A table of maximum zone-centre phonon frequency without LO shift, Young's modulus and bulk modulus for crystals of space group R-3m

In the table that follows, each of 7 crystals of space group R-3m is listed with its maximum zone-centre phonon frequency without LO shift, Young's modulus and bulk modulus, as calculated in UPET 0.3.1 with PET-OMat-S.

| crystal | max. phonon at Γ, no LO shift (cm⁻¹) | Young's modulus (GPa) | bulk modulus (GPa) |
|---|---|---|---|
| GePbCl4 | 180.65 | 19 | 40.05 |
| Sn5Te3Se2 | 147.30 | 53 | 40.30 |
| HfNbSi2 | 364.81 | 108 | 130.10 |
| Ni2Cu5 | 279.09 | 170 | 160.67 |
| CoMoSi4 | 404.82 | 200 | 162.33 |
| FeCoNi2 | 284.14 | 222 | 171.48 |
| TiAlC2 | 689.48 | 237 | 209.18 |

The bulk modulus is highest for TiAlC2, at 209.18 GPa, and lowest for GePbCl4, at 40.05 GPa. Ordering the table by Young's modulus gives precisely the order obtained by bulk modulus, with no exceptions.